Calculations with PBEsol in VASP 6.6.1 gave the work function and surface energy of 11 films with (0001) faces. These values are collected in the table.

| crystal | crystal structure | film | work function (eV) | surface energy (J/m²) |
|---|---|---|---|---|
| TaNb2Ru9(0001) | P-3m1 | 20.0 Å | 4.793 | 2.6 |
| NbSi2(0001) | P6_422 | 6.6 Å | 4.137 | 2.5 |
| Ti3S4(0001) | P6_3/m | 8.4 Å | 4.505 | 1.1 |
| YGa3(0001) | P6_3/mmc | 6.8 Å | 3.605 | 1.1 |
| InMo3Se3(0001) | P6_3/m | 11.2 Å | 4.533 | 1.0 |
| Mg3Au(0001) | P6_3/mmc | 4.2 Å | 3.029 | 0.9 |
| Ce2O3(0001) | P-3m1 | 17.8 Å | 2.613 | 0.8 |
| Nd2O3(0001) | P-3m1 | 6.0 Å | 3.859 | 0.8 |
| Mg3Sn(0001) | P6_3/mmc | 10.4 Å | 3.696 | 0.5 |
| In(0001) | P6_3/mmc | 5.4 Å | 4.091 | 0.4 |
| Te(0001) | P3_121 | 18.0 Å | 5.099 | 0.4 |

For Te(0001), the work function is 5.099 eV. No other crystal here reaches that. At the other end stands Ce2O3(0001), with 2.613 eV. The surface energy and the work function are not clearly related here.